**Density, shear modulus, mean nearest-neighbour distance and elastic constant C44 of crystals that contain hafnium**

CHGNet 0.3.0 calculations in the chgnet package supply the density, shear modulus, mean nearest-neighbour distance and elastic constant C44 for the 11 crystals that contain hafnium of this table. The calculations do not establish that each of these crystals can be made, and some exist only on paper.

| crystal | structure | density (g/cm³) | shear modulus (GPa) | mean nearest-neighbour distance (Å) | C44 (GPa) |
|---|---|---|---|---|---|
| HfV | CsCl type | 10.67 | 19.3 | 2.852 | 17 |
| HfCo | CsCl type | 12.49 | 16.8 | 2.737 | 16 |
| HfC | rock salt | 12.58 | 89.5 | 2.325 | 82 |
| HfPbO3 | cubic perovskite | 10.05 | 60.0 | 2.249 | 45 |
| Sr3HfSn2O9 | P4/mmm | 6.49 | 72.1 | 2.227 | 59 |
| HfO2 | rutile | 9.16 | 84.3 | 2.097 | 81 |
| HfO2 | P4_2/mnm | 9.16 | 84.4 | 2.097 | 81 |
| Hf2AgSbO6 | R3 | 7.44 | 29.3 | 2.063 | 25 |
| Hf2FeNiO6 | R3 | 8.00 | 46.4 | 2.054 | 43 |
| HfNiO3 | R-3 | 8.22 | 52.6 | 2.047 | 50 |
| HfGeO4 | I-4m2 | 6.91 | 30.5 | 1.949 | 14 |

Where the elastic constant C44 is higher, the shear modulus is usually higher as well. HfV runs against this: its elastic constant C44 is higher than that of HfGeO4 (17 GPa against 14 GPa), yet its shear modulus is lower (19.3 GPa against 30.5 GPa). The elastic constant C44 ranges from 14 GPa for HfGeO4 to 82 GPa for HfC.